Results for crystals of space group P4/nmm: band gap, mean nearest-neighbour distance and formation energy

We calculate band gap, mean nearest-neighbour distance and formation energy for 6 crystals of space group P4/nmm with LDA, running the unnamed code, and list the results below.

```
crystal   band gap (eV)  mean nearest-neighbour distance (Å)  formation energy (eV/atom)
LaBiS2O             0.8                                2.497                     −1.9456
LaBiSe2O            0.7                                2.576                     −1.8332
LaBiTe2O            0.5                                2.704                     −1.6454
LaFeAsSe            0.0                                2.631                     −1.0052
CoNiPt4             0.0                                2.572                     −0.0700
CuAuSb              0.0                                2.642                      0.1631
```

Replacing one element by the next heavier member of its group lowers the band gap each time: LaBiS2O 0.8 eV, LaBiSe2O 0.7 eV, LaBiTe2O 0.5 eV. The formation energy and the band gap tend to move in opposite directions: a higher formation energy usually comes with a smaller band gap. The 3 crystals that contain oxygen have a mean band gap of 0.7 eV. The others average 0.0 eV.